### Calculated density of states near the Fermi level and net spin moment per atom of films with (100) faces

The following values of density of states near the Fermi level and net spin moment per atom were computed for 6 films with (100) faces. All calculations were performed with r2SCAN in VASP. The calculations were performed on structures previously relaxed with LDA.

| crystal | crystal structure | film | DOS within 0.2 eV of the Fermi level (states/eV per atom) | net moment per atom (μB) |
|---|---|---|---|---|
| Mn3AsP2(100) | – | 8 Å, As at the surface | 0.437 | 1.202 |
| Mn3P2Te(100) | – | 8 Å, Te at the surface | 0.461 | 1.244 |
| Fe2CoNi2Pt(100) | – | 12 Å, Pt at the surface | 0.670 | 1.494 |
| Fe2Ni3(100) | C2/m | 10.6 Å | 0.811 | 1.563 |
| CoRh(100) | Pmmn | 7.8 Å | 0.860 | 1.527 |
| FeCoNi(100) | C2/m | 5.9 Å | 0.886 | 1.694 |

As a rule, though not without exceptions, the density of states near the Fermi level is higher for those crystals whose net spin moment per atom is larger. Exceptions do occur. For Fe2Ni3(100), a net spin moment per atom of 1.563 μB is found together with a density of states near the Fermi level of 0.811 states/eV per atom, and for CoRh(100), a net spin moment per atom of 1.527 μB together with a density of states near the Fermi level of 0.860 states/eV per atom. Thus Fe2Ni3(100) has the larger net spin moment per atom, but its density of states near the Fermi level is lower.